Listed here are 7 crystals that contain zirconium with their maximum zone-centre phonon frequency without LO shift, Debye temperature, Poisson's ratio and shear modulus, as calculated with PET-OMat-S in UPET 0.3.1.

```
crystal      structure  max. phonon at Γ, no LO shift (cm⁻¹)  elastic Debye temperature (K)  Poisson's ratio  shear modulus (GPa)
ZrHf2V            Imm2                                 197.6                         181.93           0.3942                 22.1
ZrRuSb            P31m                                 235.5                         306.16           0.3237                 54.5
ZrFe3Mo3Sn6       Cmm2                                 259.8                         347.79           0.2634                 67.2
ZrCo3P2         P6/mmm                                 409.8                         467.35           0.3275                 77.2
Zr2Hf2CN3         R-3m                                 583.1                         542.85           0.2415                144.8
ZrTiNbN3          P3m1                                 529.2                         633.12           0.2975                124.8
Zr2CrCN2         P-3m1                                 590.7                         704.10           0.2376                154.2
```

The highest maximum zone-centre phonon frequency without LO shift in the table belongs to Zr2CrCN2 (590.7 cm⁻¹), the lowest to ZrHf2V (197.6 cm⁻¹). I find no exception: each crystal holds the same place whether I rank by shear modulus or by maximum zone-centre phonon frequency without LO shift.